Calculated band gaps of crystals that contain oxygen

For 11 crystals that contain oxygen, we collect here the band gaps as obtained from r2SCAN+rVV10 calculations carried out in VASP 6.6.1. The structures used here had previously been relaxed with PBE. The column for mean atomic mass is derived from the chemical formula rather than from the calculations.

```
crystal     structure  mean atomic mass (u)  band gap (eV)
BaCO3             R3m                    39           4.86
Hf3TiO8          C222                    59           3.40
HfGeO3           Amm2                    60           2.78
TiSO5            Pnma                    23           2.53
ZrHfTi2O8         P-1                    41           2.47
LaSbO3         P2_1/m                    62           2.30
TiO2           rutile                    27           2.14
Gd2O3          P6/mmm                    72           1.91
Mg2Zn2CdO5        R3m                    37           1.04
GePbO4           Cmmm                    57           0.00
NbVO4            Cmmm                    35           0.00
```

There is no evident connection here between the band gap and the mean atomic mass.